For 17 vanadium-doped crystals, the substitution energy and distance to the site's neighbours given here were computed with SevenNet-l3i5, using SevenNet 0.13.0.

```
crystal     crystal structure                                                               defect  substitution energy (eV)  mean distance to neighbours (Å)
Zr3HfC4                 Pm-3m                                            V-doped, cell of 32 atoms                       1.8                           2.2466
ZrHfTiN3                 P3m1    V-doped, +3% biaxial strain in the (0001) plane, cell of 24 atoms                       1.7                           2.1584
In                     I4/mmm                                            V-doped, cell of 32 atoms                       1.2                           3.1519
Zr3Hf2NbN6               P3m1                                            V-doped, cell of 48 atoms                       1.0                           2.1615
ZrTi2H3                  Ama2                                            V-doped, cell of 24 atoms                       0.9                           1.8745
PtTe2                       –                                     V-doped, sheet, cell of 36 atoms                       0.6                           2.7343
Ti2SnC               P6_3/mmc  V-doped, +1.6% biaxial strain in the (0001) plane, cell of 32 atoms                       0.6                           2.0926
HfFe2             cubic Laves                                            V-doped, cell of 24 atoms                       0.6                           2.8688
TaNbC2                   R-3m                                            V-doped, cell of 28 atoms                       0.5                           2.1959
TiCr2             cubic Laves                                            V-doped, cell of 24 atoms                       0.5                           2.8535
Ta2NbGe6                 C222                                            V-doped, cell of 36 atoms                       0.5                           2.7897
MoSi2                  I4/mmm                                            V-doped, cell of 27 atoms                       0.3                           2.6093
WMoSi4               I4_1/amd                                            V-doped, cell of 24 atoms                       0.3                           2.6033
Ti2NbN3                I4/mmm                                            V-doped, cell of 30 atoms                      -0.3                           2.0901
WSe2                        –                                     V-doped, sheet, cell of 36 atoms                      -0.7                           2.4969
Ge3N4                    P31c                                            V-doped, cell of 28 atoms                      -0.8                           1.8692
CrMoC2               P6_3/mmc                                            V-doped, cell of 32 atoms                      -1.3                           2.1433
```

Within this table there is no discernible connection between the substitution energy and the distance to the site's neighbours. The defect energies are for neutral defects, where atoms are exchanged with the pure elements.